Calculated mean nearest-neighbour distance and surface energy for films with (100) faces

This table covers 16 films with (100) faces. Its columns hold the mean nearest-neighbour distance and surface energy, which we obtain from r2SCAN calculations in the unnamed code.

| crystal | crystal structure | film | mean nearest-neighbour distance (Å) | surface energy (J/m²) |
|---|---|---|---|---|
| GeSn4Te5(100) | I4 | 14.7 Å | 2.903 | 0.2 |
| SrCl2(100) | Pnnm | 16.5 Å | 2.866 | 0.3 |
| AlAgHg2S4(100) | I-42m | 8.6 Å | 2.318 | 0.4 |
| Sr2As(100) | I4/mmm | 9.5 Å | 3.162 | 0.4 |
| BiVO4(100) | I4_1/amd | 3.7 Å | 1.794 | 0.4 |
| BeAg2SnSe4(100) | I-4 | 5.9 Å | 2.372 | 0.6 |
| Ba2IrO4(100) | I4/mmm | 8.0 Å | 2.176 | 1.0 |
| Ba2CuO3(100) | Immm | 7.5 Å | 2.118 | 1.0 |
| ScZnPd(100) | Cmcm | 4.3 Å | 2.619 | 1.5 |
| PdSi(100) | Pnma | 11.1 Å | 2.412 | 1.7 |
| NbAl3(100) | I4/mmm | 7.7 Å | 2.687 | 2.2 |
| V2In(100) | I4/mmm | 6.3 Å | 2.502 | 2.2 |
| WSiGe(100) | I4mm | 6.5 Å | 2.575 | 2.5 |
| Ag2Mo3(100) | C2/m | 20.4 Å | 2.558 | 2.6 |
| Mg3Zn2O5(100) | C2/m | 4.3 Å | 1.880 | 2.8 |
| NbMo5(100) | P2/m | 5.5 Å | 2.521 | 3.3 |

We find the highest surface energy for NbMo5(100), at 3.3 J/m², and the lowest surface energy for GeSn4Te5(100), at 0.2 J/m². Across the table, the surface energy and the mean nearest-neighbour distance vary without a clear pattern between them.